The table lists the Debye temperature and maximum zone-centre phonon frequency without LO shift of 17 crystals that contain molybdenum, calculated with MACE-MPA-0 in MACE.

| crystal | elastic Debye temperature (K) | max. phonon at Γ, no LO shift (cm⁻¹) |
|---|---|---|
| Ti3Al2Mo3C4 (P3m1) | 641.71 | 662.4 |
| W2MoN3 (Amm2) | 600.59 | 584.4 |
| HfTi2MoO8 (C2/m) | 557.69 | 734.2 |
| CrMoN2 (R-3m) | 533.80 | 486.0 |
| TiWMoSi3 (Amm2) | 508.52 | 377.8 |
| VMoAs2 (P-3m1) | 496.66 | 272.9 |
| TaCo8NiMo2 (Pmm2) | 495.91 | 249.8 |
| Co3Pd2MoSi3 (Amm2) | 442.89 | 356.5 |
| Ta4NbMo3C4 (Pm) | 425.83 | 569.0 |
| NbWMo2 (P4/mmm) | 414.84 | 258.5 |
| NbMo2 (CdI2 type) | 410.19 | 231.3 |
| TiCoMo (Ima2) | 356.63 | 254.0 |
| NbMo (P2/m) | 348.88 | 236.9 |
| Al2Fe3Mo3 (R-3m) | 342.20 | 303.1 |
| V6Mo (R-3) | 327.82 | 248.2 |
| Co4WMo3 (P-6m2) | 304.82 | 209.5 |
| Ta4NbMo (C2/m) | 239.06 | 187.6 |

The maximum zone-centre phonon frequency without LO shift and the Debye temperature generally rise together across the table. Al2Fe3Mo3 and TaCo8NiMo2 run against this tendency: Al2Fe3Mo3 has the higher maximum zone-centre phonon frequency without LO shift (303.1 cm⁻¹ against 249.8 cm⁻¹), yet its Debye temperature is lower (342.20 K against 495.91 K). Ta4NbMo3C4 and VMoAs2 form a further exception: Ta4NbMo3C4 has the higher maximum zone-centre phonon frequency without LO shift (569.0 cm⁻¹ against 272.9 cm⁻¹), yet its Debye temperature is lower than that of VMoAs2 (425.83 K against 496.66 K). At 641.71 K, the Debye temperature of Ti3Al2Mo3C4 is the highest in the set. That of Ta4NbMo, 239.06 K, is the lowest.